The table lists the density of states near the Fermi level and maximum atomic spin moment of 12 point defects in crystals that contain manganese, calculated with r2SCAN in VASP. The geometries come from an earlier relaxation with another method, PBEsol.

<table>
<tr><th>crystal</th><th>crystal structure</th><th>defect</th><th>DOS within 0.4 eV of the Fermi level (states/eV per atom)</th><th>max. spin moment of an atom (μB)</th></tr>
<tr><td>TaNbMn4</td><td>F-43m</td><td>Mn-on-Nb antisite, cell of 24 atoms</td><td>0.861</td><td>3.287</td></tr>
<tr><td>Mn5Si3</td><td>P6_3/mcm</td><td>Cu-doped, cell of 32 atoms</td><td>0.553</td><td>3.041</td></tr>
<tr><td>MnB2</td><td>P6/mmm</td><td>B interstitial, cell of 25 atoms</td><td>0.247</td><td>2.779</td></tr>
<tr><td>SrMn2As2</td><td>P-3m1</td><td>P-doped, cell of 30 atoms</td><td>0.702</td><td>3.168</td></tr>
<tr><td>MnCoNi6</td><td>P4/mmm</td><td>Co vacancy, cell of 31 atoms</td><td>0.771</td><td>3.627</td></tr>
<tr><td>MnAlIn</td><td>Fmmm</td><td>25% Ge</td><td>0.500</td><td>2.582</td></tr>
<tr><td>MnNiSb</td><td>half-Heusler</td><td>25% Cu</td><td>0.214</td><td>4.003</td></tr>
<tr><td>MnCuSb</td><td>I-4m2</td><td>Sn-doped, cell of 24 atoms</td><td>0.216</td><td>4.134</td></tr>
<tr><td>Mn3AlC</td><td>Pm-3m</td><td>25% B</td><td>0.679</td><td>2.420</td></tr>
<tr><td>Sc2MnPt9</td><td>P4/mmm</td><td>O interstitial, cell of 25 atoms</td><td>0.615</td><td>4.055</td></tr>
<tr><td>LaMn2Si2</td><td>I4/mmm</td><td>25% Sb, −1.5% biaxial strain in the (001) plane</td><td>0.492</td><td>2.341</td></tr>
<tr><td>MnAu</td><td>CsCl type</td><td>Au vacancy, cell of 31 atoms</td><td>0.442</td><td>4.152</td></tr>
</table>

The density of states near the Fermi level ranges from 0.214 states/eV per atom for MnNiSb with 25% Cu to 0.861 states/eV per atom for the Mn-on-Nb antisite in TaNbMn4. Sorting by maximum atomic spin moment does not sort the crystals by density of states near the Fermi level in any clear way.